For 7 crystals of space group R-3, the lattice parameter a and effective electron mass were calculated at the vdW-DF-cx level in SIESTA. The results are tabulated below.

| crystal | a (Å) | electron mass (mₑ) |
|---|---|---|
| LiNbCl6 | 6.117 | 1.470 |
| TaPb2BiO6 | 6.128 | 0.731 |
| La2AlInO6 | 5.680 | 0.635 |
| LiAsO3 | 4.911 | 0.501 |
| LiSbO3 | 5.315 | 0.410 |
| LiBiO3 | 5.537 | 0.313 |
| SiSn3O8 | 6.985 | 0.132 |

LiNbCl6 came out with the largest effective electron mass, 1.470 mₑ. At the other end, SiSn3O8 gave 0.132 mₑ. The effective electron mass and the lattice parameter a appeared unrelated for this set.